The following table lists 9 crystals that contain magnesium together with their effective electron mass and minimum direct gap, values that were obtained from revPBE calculations carried out in GPAW 26.7.0. The crystal structures used in these calculations had previously been relaxed with PBEsol. The column of mean atomic masses stands apart from the rest, as these values follow from the formula rather than from the calculations.

<table>
<tr><th>crystal</th><th>structure</th><th>electron mass (mₑ)</th><th>minimum direct gap (eV)</th><th>mean atomic mass (u)</th></tr>
<tr><td>Mg2HgTe3</td><td>I-4m2</td><td>0.1</td><td>1.161</td><td>105.33</td></tr>
<tr><td>MgZn2HgS4</td><td>P3m1</td><td>0.2</td><td>1.219</td><td>60.49</td></tr>
<tr><td>Mg2ZrHfO6</td><td>P4/mmm</td><td>0.3</td><td>1.220</td><td>41.43</td></tr>
<tr><td>Mg3Cd3Te5Se</td><td>Cm</td><td>0.1</td><td>1.322</td><td>93.93</td></tr>
<tr><td>Mg3Te2Se</td><td>P-3m1</td><td>0.2</td><td>1.577</td><td>67.85</td></tr>
<tr><td>MgZn2S3</td><td>I-4m2</td><td>0.2</td><td>2.651</td><td>41.87</td></tr>
<tr><td>K2MgHfO4</td><td>C2/m</td><td>0.8</td><td>3.965</td><td>43.12</td></tr>
<tr><td>LaMg2TaO6</td><td>R-3</td><td>1.6</td><td>4.474</td><td>46.45</td></tr>
<tr><td>Mg3Hf2O7</td><td>Cmc2_1</td><td>0.4</td><td>4.719</td><td>45.16</td></tr>
</table>

- There is a general tendency for the minimum direct gap to increase along with the effective electron mass: a larger effective electron mass usually goes together with a larger minimum direct gap.
- An exception can be seen in MgZn2HgS4 compared with Mg3Cd3Te5Se, since MgZn2HgS4 has a larger effective electron mass (0.2 mₑ as opposed to 0.1 mₑ) but a smaller minimum direct gap (1.219 eV as opposed to 1.322 eV).
- The 4 crystals that contain oxygen have a mean effective electron mass of 0.8 mₑ, while the remaining ones have a mean of 0.2 mₑ.